**Computed formation energy and minimum direct gap for a set of crystals of three elements**

Listed below are 12 crystals of three elements with their formation energy and minimum direct gap, as obtained from PBEsol calculations in CP2K 2026.2. Unlike the other columns, the mean atomic mass is determined by the composition alone and does not come from the calculations.

| crystal | formation energy (eV/atom) | minimum direct gap (eV) | mean atomic mass (u) |
|---|---|---|---|
| LuAlO3 (R3c) | -3.333 | 5.079 | 49.99 |
| LaNbO4 (I4_1/a) | -3.177 | 4.161 | 49.30 |
| SrHfO3 (P4/mbm) | -3.533 | 3.907 | 62.82 |
| Hf3SnO8 (Immm) | -3.116 | 2.597 | 65.18 |
| SrSb2O6 (P-31m) | -1.720 | 2.574 | 47.46 |
| HfGeO3 (cubic perovskite) | -2.322 | 1.823 | 59.82 |
| Zn2SeS (Pmc2_1) | -0.734 | 1.534 | 60.45 |
| TaBiO4 (P-4m2) | -2.081 | 1.202 | 75.65 |
| VFeBi (half-Heusler) | 0.288 | 0.868 | 105.26 |
| ZrSiC2 (P3m1) | 0.003 | 0.819 | 35.83 |
| HfTiSe4 (Pc) | -1.043 | 0.483 | 90.37 |
| Sc2SnTe (I-42d) | -0.311 | 0.266 | 84.06 |

For most crystals in the table, a larger minimum direct gap is accompanied by a lower formation energy. An exception to this tendency is VFeBi: its minimum direct gap is larger than that of HfTiSe4 (0.868 eV against 0.483 eV), yet its formation energy is higher (0.288 eV/atom against -1.043 eV/atom).